For 16 crystals that contain antimony, we calculated the minimum direct gap, mean nearest-neighbour distance and density with PBEsol+D3 in GPAW 26.7.0, and the results are listed in the table.

```
crystal	minimum direct gap (eV)	mean nearest-neighbour distance (Å)	density (g/cm³)
BiSbTeSe2 (R3m)	0.2	2.8864	7.36
Li3Sb (P6_3/mmc)	2.0	2.6465	3.18
AlIn2Sb2As (I-4m2)	0.2	2.6461	5.34
Al2GaSb3 (P3m1)	0.6	2.6420	4.75
GaAlSb2 (P-4m2)	0.6	2.6413	4.97
GaAlSb2 (Pmn2_1)	0.8	2.6381	4.97
CuSbBr4 (P2/m)	0.8	2.6369	5.27
AlGa3Sb4 (P3m1)	0.2	2.6349	5.31
AlIn2Sb2P (I-4m2)	0.3	2.6070	5.10
Na3SbS4 (I-43m)	1.9	2.5510	3.03
Al3Sb2As (P3m1)	0.5	2.5494	4.15
AlGaSbAs (R3m)	0.5	2.5015	4.80
CuSbCl4 (P2/m)	1.0	2.4844	4.02
Al3SbAs2 (P3m1)	0.8	2.4803	3.97
Ga4SbP3 (P-43m)	0.4	2.4125	4.64
AlB2SbP2 (P3m1)	0.6	2.1106	3.93
```

As a rule, the crystals with a larger minimum direct gap have a lower density, though the rule is not strict. A counterexample is CuSbBr4, which has a larger minimum direct gap than Ga4SbP3 (0.8 eV against 0.4 eV) and still a density that is higher (5.27 g/cm³ against 4.64 g/cm³). The density runs from 3.03 g/cm³ for Na3SbS4 up to 7.36 g/cm³ for BiSbTeSe2.

Not every crystal in this list is necessarily one that can be made. Calculations like these do not decide that, and some of the crystals exist only on paper.